## Table of longitudinal speed of sound and volume per atom for crystals that contain niobium

In this experiment the longitudinal speed of sound and volume per atom of 10 crystals that contain niobium were computed with PET-OMAD-S, and UPET was used for all runs. The table collects the results.

| crystal | longitudinal speed of sound (km/s) | volume per atom (Å³) |
|---|---|---|
| TaNb3Se6 (Pm) | 4.2 | 19.56 |
| Ta3Nb (P4/mmm) | 3.6 | 17.64 |
| Nb2Si4Ge3C3 (P3m1) | 5.9 | 16.38 |
| NbMo (P4/nmm) | 5.4 | 16.35 |
| Ta2Nb3P5 (R-3m) | 5.7 | 15.99 |
| Nb2BAs (P6_3/mmc) | 6.5 | 14.61 |
| ZrNb2CN2 (P3m1) | 7.5 | 11.14 |
| Nb6C5N (P-31m) | 7.8 | 10.85 |
| TiTa2Nb2C5 (Cm) | 6.9 | 10.78 |
| Ti2NbN3 (I4/mmm) | 8.3 | 9.74 |

The highest longitudinal speed of sound in this set belongs to Ti2NbN3 (8.3 km/s) and the lowest to Ta3Nb (3.6 km/s). As a rule, where the longitudinal speed of sound is higher, the volume per atom is smaller. The longitudinal speed of sound of TaNb3Se6 is higher than that of Ta3Nb, 4.2 km/s compared with 3.6 km/s, and still its volume per atom is larger: 19.56 Å³ for TaNb3Se6, 17.64 Å³ for Ta3Nb. For the 3 crystals that contain nitrogen, the longitudinal speed of sound averages 7.9 km/s. The others average 5.5 km/s.

Calculations of this kind do not show whether all of these crystals can be made, and some of them exist only on paper.